Listed below are the formation energy and band gap of 12 crystals of space group Pm that contain tellurium, as calculated with PBEsol in GPAW 26.7.0.

\begin{tabular}{lrr}
\hline
crystal & formation energy (eV/atom) & band gap (eV) \\
\hline
Mg3ZnGe4Te12 & -0.2054 & 0.000 \\
TaNbW2Te8 & -0.2739 & 0.000 \\
Ta2W2Te6SeS & -0.3336 & 0.000 \\
Sn2TeSeS2 & -0.2901 & 0.000 \\
ZnHg3TeSe2S & -0.2717 & 0.000 \\
Au2PTe3I2 & -0.1190 & 0.000 \\
Pt4Te2Se3S3 & -0.3842 & 0.000 \\
Ga2Tl2Te2SeS & -0.4297 & 0.227 \\
MgCd2HgTe4 & -0.4316 & 0.643 \\
Zn6TeSe3S2 & -0.6496 & 0.754 \\
Zn3CdTe4 & -0.3822 & 0.994 \\
Mg5Zn3Cd2Te10 & -0.5891 & 1.302 \\
\hline
\end{tabular}

The formation energy is highest for Au2PTe3I2 (-0.1190 eV/atom) and lowest for Zn6TeSe3S2 (-0.6496 eV/atom). Crystals with a larger band gap tend to have a lower formation energy. An exception to this tendency is provided by Zn3CdTe4 and Ga2Tl2Te2SeS: Zn3CdTe4 has the larger band gap of the two (0.994 eV against 0.227 eV), yet its formation energy (-0.3822 eV/atom) is higher than that of Ga2Tl2Te2SeS (-0.4297 eV/atom).